# Table of minimum direct gaps for crystals of space group Cmmm that contain oxygen

Below are 11 crystals of space group Cmmm that contain oxygen with their minimum direct gaps. The values come from calculations with rSCAN, run in GPAW 26.7.0. Before these calculations, all crystal structures had been relaxed with PBE. Unlike the other values, the mean atomic mass follows directly from the formula.

```
crystal,minimum direct gap (eV),mean atomic mass (u)
SiCO4,2.5,17.35
TiSiO4,1.5,23.32
Si3GeO8,4.3,23.74
SiGeO4,3.4,27.45
ZrSiO4,1.9,30.55
TiGeO4,1.6,30.75
SnSiO4,2.5,35.13
GeSnO4,1.2,42.56
HfSiO4,2.4,45.10
HfGeO4,2.0,52.52
Hf3GeO8,2.9,61.34
```

In this table, the mean atomic mass does not clearly track the minimum direct gap. The minimum direct gap climbs steadily in the series TiSiO4 1.5 eV, ZrSiO4 1.9 eV, HfSiO4 2.4 eV, in which one element moves down its group.